# Crystals that contain platinum and their calculated band gaps

For 6 crystals that contain platinum, the band gaps listed in the table are results of calculations carried out with CP2K 2026.2 at the PBE level. All crystals were first relaxed at the rVV10 level, and these structures were then used throughout. Mean atomic masses are included for reference and follow from the formulas rather than from any calculation.

```
crystal	mean atomic mass (u)	band gap (eV)
HfPtPbO4 (I4mm)	92.1	0.562
Pt4SeS3O4 (P3m1)	85.0	0.482
TiPtMo2Te8 (Pmm2)	121.3	0.000
NbPt3Se4S4 (P2/m)	93.5	0.000
Pt3SnSe4S4 (P2/m)	95.7	0.193
PtGe4Te4S (Cm)	102.8	0.000
```

Taken together, the entries show the mean atomic mass falling as the band gap grows in most cases, so that a larger band gap mostly goes with a lower mean atomic mass. One departure from the trend concerns HfPtPbO4 and Pt4SeS3O4. Although the band gap of HfPtPbO4 is larger, at 0.562 eV compared with 0.482 eV, its mean atomic mass is higher, 92.1 u against 85.0 u.

Some of the crystals considered here exist only on paper, and calculations of this kind do not reveal whether all of them can be made.